# Maximum zone-centre phonon frequency without LO shift, elastic constant C44 and elastic constant C11 for a set of crystals of three elements

Below are calculated values of the maximum zone-centre phonon frequency without LO shift, elastic constant C44 and elastic constant C11 for 11 crystals of three elements. The method is PBE, and the program is the unnamed code.

<table>
<tr><th>crystal</th><th>structure</th><th>max. phonon at Γ, no LO shift (cm⁻¹)</th><th>C44 (GPa)</th><th>C11 (GPa)</th></tr>
<tr><td>Fe2NiRu</td><td>P4/mmm</td><td>240.33</td><td>95.8</td><td>202.3</td></tr>
<tr><td>LiMgP</td><td>P-62m</td><td>456.22</td><td>33.5</td><td>122.6</td></tr>
<tr><td>TiTaN2</td><td>R-3m</td><td>536.33</td><td>207.7</td><td>500.0</td></tr>
<tr><td>Pd2SiGe</td><td>P4/mmm</td><td>174.86</td><td>25.9</td><td>167.5</td></tr>
<tr><td>Zr3Hf2N5</td><td>R-3m</td><td>507.23</td><td>184.0</td><td>449.1</td></tr>
<tr><td>NbAu3Se4</td><td>P-43m</td><td>257.30</td><td>13.3</td><td>61.6</td></tr>
<tr><td>Ni6Sn2P</td><td>P-62m</td><td>396.85</td><td>48.2</td><td>213.7</td></tr>
<tr><td>TiNiGe</td><td>half-Heusler</td><td>275.18</td><td>93.1</td><td>238.7</td></tr>
<tr><td>Eu2TeS</td><td>P4/mmm</td><td>151.63</td><td>19.6</td><td>76.8</td></tr>
<tr><td>Na3CuBr4</td><td>P-43m</td><td>172.47</td><td>5.0</td><td>20.9</td></tr>
<tr><td>Al2GaN3</td><td>P3m1</td><td>757.87</td><td>101.0</td><td>355.7</td></tr>
</table>

In most cases, a higher maximum zone-centre phonon frequency without LO shift goes with a higher elastic constant C44. LiMgP and Fe2NiRu go against this tendency. The maximum zone-centre phonon frequency without LO shift of LiMgP is higher, 456.22 cm⁻¹ against 240.33 cm⁻¹. Yet its elastic constant C44 is lower, 33.5 GPa against 95.8 GPa. The maximum zone-centre phonon frequency without LO shift ranges from 151.63 cm⁻¹ for Eu2TeS to 757.87 cm⁻¹ for Al2GaN3.